**Table of distance to the site's neighbours, gap between filled and empty levels, change in volume per atom and substitution energy, germanium-doped crystals that contain silicon**

Calculated values (PBEsol, VASP) of the distance to the site's neighbours, gap between filled and empty levels, change in volume per atom and substitution energy are tabulated for 9 germanium-doped crystals that contain silicon.

| crystal | crystal structure | defect | mean distance to neighbours (Å) | gap between filled and empty levels (eV) | change in volume (%) | substitution energy (eV) |
|---|---|---|---|---|---|---|
| HfPdSi | Pnma | Ge-doped, cell of 24 atoms | 2.67 | 0.0 | 0.558 | 0.4 |
| Si | R-3 | Ge-doped, cell of 32 atoms | 2.42 | 0.0 | 0.417 | 0.2 |
| SiSn | zinc blende | Ge-doped, cell of 32 atoms | 2.44 | 0.3 | -1.453 | -0.1 |
| Si5PbC6 | Cm | Ge-doped, cell of 24 atoms | 2.01 | 0.7 | 1.044 | 1.0 |
| Si5SnC6 | Cm | Ge-doped, cell of 36 atoms | 2.00 | 1.9 | 0.709 | 1.1 |
| ScTaSi2O8 | I-4m2 | Ge-doped, cell of 36 atoms | 1.73 | 3.6 | 1.370 | 3.7 |
| KAlSiO4 | P31c | Ge-doped, cell of 42 atoms | 1.74 | 4.3 | 1.054 | 3.7 |
| Si2N2O | Cmc2_1 | Ge-doped, cell of 30 atoms | 1.80 | 4.6 | 1.196 | 2.8 |
| BaAl2Si2O8 | P-3 | Ge-doped, cell of 39 atoms | 1.75 | 4.7 | 1.101 | 3.7 |

Distance to the site's neighbours: maximum for Ge-doped HfPdSi (2.67 Å), minimum for Ge-doped ScTaSi2O8 (1.73 Å). As a rule, the substitution energy falls as the distance to the site's neighbours rises in this table. Ge-doped HfPdSi and Ge-doped Si run against this. Ge-doped HfPdSi has the larger distance to the site's neighbours (2.67 Å against 2.42 Å), but its substitution energy, 0.4 eV, is higher than the 0.2 eV of Ge-doped Si. The 4 crystals that contain oxygen have a mean distance to the site's neighbours of 1.75 Å, the others one of 2.31 Å. Only neutral defects were considered, and atoms were taken as exchanged with the pure elements.